Maximum gap near the Fermi level and defect formation energy of aluminium vacancies

Below are maximum gap near the Fermi level and defect formation energy of 13 aluminium vacancies. The values come from LDA calculations run in GPAW.

| crystal | crystal structure | defect | max. gap near the Fermi level (eV) | defect formation energy (eV) |
|---|---|---|---|---|
| Al6As5P | P3m1 | Al vacancy (site 1 of 6), cell of 35 atoms | 0.663 | 4.014 |
| Al3Ga4As7 | Cm | Al vacancy (site 1 of 3), cell of 27 atoms | 0.783 | 3.769 |
| GaAlAs2 | P-4m2 | Al vacancy, cell of 31 atoms | 0.803 | 4.004 |
| Al4Ga2As3P3 | Pm | Al vacancy (site 2 of 4), cell of 23 atoms | 0.993 | 4.034 |
| Al3As2P | I-4m2 | Al vacancy (next to 4 As), cell of 29 atoms | 1.055 | 4.310 |
| Al2AsP | P3m1 | Al vacancy (next to 3 As and 1 P), cell of 31 atoms | 1.058 | 4.127 |
| AlInS3 | P6_3/mmc | Al vacancy, cell of 29 atoms | 1.151 | 4.686 |
| Al2GaInS6 | R3 | Al vacancy (site 2 of 2), cell of 29 atoms | 1.324 | 5.973 |
| AlAs | wurtzite | Al vacancy, cell of 47 atoms | 1.427 | 3.301 |
| LiAlSe2 | R-3m | Al vacancy, cell of 27 atoms | 1.536 | 4.582 |
| ScAlN2 | R3m | Al vacancy, cell of 27 atoms | 2.374 | 9.435 |
| Mg2NbAlO6 | R3 | Al vacancy, cell of 39 atoms | 3.561 | 12.079 |
| AlN | wurtzite | Al vacancy, cell of 35 atoms | 3.664 | 10.181 |

As a rule, the defect formation energy is higher in crystals whose maximum gap near the Fermi level is larger. An exception: the Al vacancy in AlAs has a larger maximum gap near the Fermi level than the Al vacancy in Al4Ga2As3P3 (1.427 eV, 0.993 eV), while its defect formation energy of 3.301 eV is lower than the 4.034 eV of the Al vacancy in Al4Ga2As3P3. For the 7 crystals that contain arsenic, the mean maximum gap near the Fermi level comes to 0.969 eV. The other crystals give 2.268 eV.